Each row holds one of 11 niobium-doped crystals. The columns give change in volume per atom and maximum gap near the Fermi level. The values come from calculations with PBE in VASP 6.6.1.

```
crystal	crystal structure	defect	change in volume (%)	max. gap near the Fermi level (eV)
ZrO2	Pnma	Nb-doped, cell of 24 atoms	-1.03	3.71
Zr2HfTiO8	I-42m	Nb-doped, cell of 24 atoms	-0.61	3.05
MgZnW2O8	P2	Nb-doped, cell of 24 atoms	0.83	3.03
ZrSiO4	I4_1/a	Nb-doped, cell of 24 atoms	-1.24	2.66
KLiTa2O6	R3	Nb-doped, cell of 40 atoms	0.07	2.63
HfZn2SnO6	R3	Nb-doped, cell of 40 atoms	0.28	2.62
Hf2SiGeO8	I-4	Nb-doped, cell of 24 atoms	-0.77	2.58
TiO2	P4_2/mnm	Nb-doped, cell of 24 atoms	1.76	1.96
SnO2	I4_1/amd	Nb-doped, cell of 30 atoms	1.24	1.49
LiSn2SbO6	R3	Nb-doped, cell of 30 atoms	1.85	1.24
WO3	P4/nmm	Nb-doped, cell of 32 atoms	0.89	0.86
```

The maximum gap near the Fermi level is largest for Nb-doped ZrO2 (3.71 eV). It is smallest for Nb-doped WO3 (0.86 eV). Crystals with a larger maximum gap near the Fermi level mostly have a smaller change in volume per atom. The rule has exceptions. The tendency fails for Nb-doped MgZnW2O8 and Nb-doped Hf2SiGeO8. The maximum gap near the Fermi level is 3.03 eV for Nb-doped MgZnW2O8 and 2.58 eV for Nb-doped Hf2SiGeO8. The change in volume per atom is 0.83 % for Nb-doped MgZnW2O8 and -0.77 % for Nb-doped Hf2SiGeO8, so that of Nb-doped MgZnW2O8 is larger. The 3 crystals that contain zirconium have a mean maximum gap near the Fermi level of 3.14 eV. For the others the mean is 2.05 eV.